# A table of mean nearest-neighbour distance and density for crystals that contain molybdenum

For 13 crystals that contain molybdenum, the mean nearest-neighbour distance and density were calculated with PBE+D3(BJ) using VASP, and the results are collected in the following table. As for the mean atomic mass, it follows from the formula rather than from the calculations.

```
crystal             mean nearest-neighbour distance (Å)  density (g/cm³)  mean atomic mass (u)
HfWMo2Te8 (Pm)                                     2.76            8.775                 131.3
Mo2Te3Se (Pm)                                      2.65            7.803                 108.9
Ta2Mo2TeSe7 (P3m1)                                 2.58            8.098                 102.8
ZrMoTe2Se2 (P3m1)                                  2.68            6.934                 100.1
MoAsI (Pnma)                                       2.62            7.437                  99.3
TiWMo2Te2Se6 (Cm)                                  2.56            7.575                  96.1
MoSbF (P-6m2)                                      2.53            7.202                  78.9
LiMo3Se6 (P-3m1)                                   2.56            6.961                  76.9
NbMoSe2S2 (P-6m2)                                  2.49            5.940                  68.5
TaMoP2Cl2 (P-6m2)                                  2.49            6.553                  68.3
TaMoS4 (Pmmn)                                      2.42            6.214                  67.5
ZrMo3S8 (P-6m2)                                    2.44            4.825                  53.0
CrMoO6 (Pm)                                        1.67            3.420                  30.5
```

The mean nearest-neighbour distance spans from 1.67 Å for CrMoO6 up to 2.76 Å for HfWMo2Te8. In most cases, a crystal with a larger mean nearest-neighbour distance also has a higher mean atomic mass. An exception to the tendency is found in ZrMoTe2Se2 and Mo2Te3Se, where the mean nearest-neighbour distance is larger for ZrMoTe2Se2 (2.68 Å versus 2.65 Å) while the mean atomic mass of ZrMoTe2Se2 is lower (100.1 u versus 108.9 u).

Some of these crystals exist only on paper, and calculations like these do not show which of them can be made.